For 10 point defects in crystals that contain carbon, change in volume per atom and distance to the site's neighbours were calculated with PET-MAD-S 1.6 in UPET and are tabulated below.

```
crystal,crystal structure,defect,change in volume (%),mean distance to neighbours (Å)
B13C2,R-3m,"P-doped, cell of 30 atoms",0.570,1.73
Zr2Al4C5,R-3m,8.33% In,1.935,2.24
Hf2CN,P4/mmm,12.5% S,2.717,2.45
ZrSi5C6,R3,4.17% N,-0.075,2.02
Si7C,R3m,"Al-doped, cell of 32 atoms",4.857,2.37
Ti3Ta5C4,P3m1,16.7% Zr,1.754,2.31
WMo3C4,Imm2,"Ti-doped, cell of 32 atoms",0.104,2.23
Nb3W3C5,Cm,20% B,1.286,2.22
Li2Se3C,P6_3/mcm,16.7% B,0.941,1.95
Hf3NbC4,R-3m,"S-doped, cell of 32 atoms",2.282,2.47
```

The distance to the site's neighbours ranges from 1.73 Å for P-doped B13C2 to 2.47 Å for S-doped Hf3NbC4. A larger distance to the site's neighbours tends to go with a larger change in volume per atom. One departure: ZrSi5C6 with 4.17% N exceeds P-doped B13C2 in distance to the site's neighbours (2.02 Å against 1.73 Å), while its change in volume per atom of -0.075 % is smaller than the 0.570 % of P-doped B13C2.